We calculate the maximum gap near the Fermi level and defect formation energy of 7 hydrogen interstitials. We use r2SCAN and run the calculations in GPAW. The table below shows the results.

| crystal | crystal structure | defect | max. gap near the Fermi level (eV) | defect formation energy (eV) |
|---|---|---|---|---|
| Ti5SiN8 | I-4 | H interstitial, cell of 29 atoms | 1.29 | 0.30 |
| MgZnSe2 | R-3m | H interstitial, cell of 29 atoms | 0.95 | 1.54 |
| ZnCd3Se4 | P-43m | H interstitial, cell of 33 atoms | 1.14 | 2.11 |
| Si3SnO8 | Cmmm | H interstitial, cell of 25 atoms | 4.42 | 3.79 |
| Si3N4 | I-43d | H interstitial, cell of 29 atoms | 4.69 | 3.81 |
| NaHF2 | I4/mcm | H interstitial, cell of 33 atoms | 7.76 | 5.26 |
| SiO2 | P4_2/mnm | H interstitial, cell of 25 atoms | 6.59 | 6.78 |

The maximum gap near the Fermi level and the defect formation energy tend to rise together. A larger maximum gap near the Fermi level usually goes with a higher defect formation energy. An exception is the H interstitial in Ti5SiN8 against the H interstitial in MgZnSe2: the H interstitial in Ti5SiN8 has the larger maximum gap near the Fermi level of the two (1.29 eV against 0.95 eV), yet its defect formation energy of 0.30 eV is lower than that of the H interstitial in MgZnSe2 (1.54 eV). At the top of the maximum gap near the Fermi level scale stands the H interstitial in NaHF2, with 7.76 eV. At the bottom stands the H interstitial in MgZnSe2, with 0.95 eV.